## The density, mean nearest-neighbour distance and maximum zone-centre phonon frequency without LO shift of crystals that contain phosphorus from calculation

For 10 crystals that contain phosphorus, the table gives the density, mean nearest-neighbour distance and maximum zone-centre phonon frequency without LO shift as calculated with PBEsol+D3(BJ) in VASP.

| crystal | structure | density (g/cm³) | mean nearest-neighbour distance (Å) | max. phonon at Γ, no LO shift (cm⁻¹) |
|---|---|---|---|---|
| AlP | zinc blende | 2.41 | 2.3505 | 446.6 |
| AlP | wurtzite | 2.41 | 2.3479 | 445.5 |
| AlBP2 | P-4m2 | 2.70 | 2.0938 | 677.9 |
| MgGeP2 | I-42d | 3.07 | 2.3673 | 396.1 |
| GaBP2 | P-4m2 | 3.92 | 2.0859 | 686.6 |
| GaP | zinc blende | 4.27 | 2.3337 | 368.2 |
| InBP2 | P-4m2 | 4.56 | 2.1467 | 650.3 |
| InP | zinc blende | 4.90 | 2.5221 | 306.4 |
| In3AgP2Te2 | P-4m2 | 5.69 | 2.5992 | 311.6 |
| In3AuP2Te2 | P-4m2 | 6.37 | 2.5898 | 309.9 |

The mean nearest-neighbour distance ranges from 2.0859 Å for GaBP2 to 2.5992 Å for In3AgP2Te2. A larger mean nearest-neighbour distance mostly goes with a lower maximum zone-centre phonon frequency without LO shift.

AlP (zinc blende) runs against this tendency: its mean nearest-neighbour distance is larger than that of GaP (2.3505 Å vs. 2.3337 Å), but its maximum zone-centre phonon frequency without LO shift is higher (446.6 cm⁻¹ vs. 368.2 cm⁻¹). The same holds for In3AgP2Te2 and InP: although the mean nearest-neighbour distance of In3AgP2Te2 (2.5992 Å) is larger than that of InP (2.5221 Å), the maximum zone-centre phonon frequency without LO shift of In3AgP2Te2 (311.6 cm⁻¹) is higher than that of InP (306.4 cm⁻¹). The mean nearest-neighbour distance does not follow one direction along AlBP2 2.0938 Å, GaBP2 2.0859 Å, InBP2 2.1467 Å, in which one element moves down its group.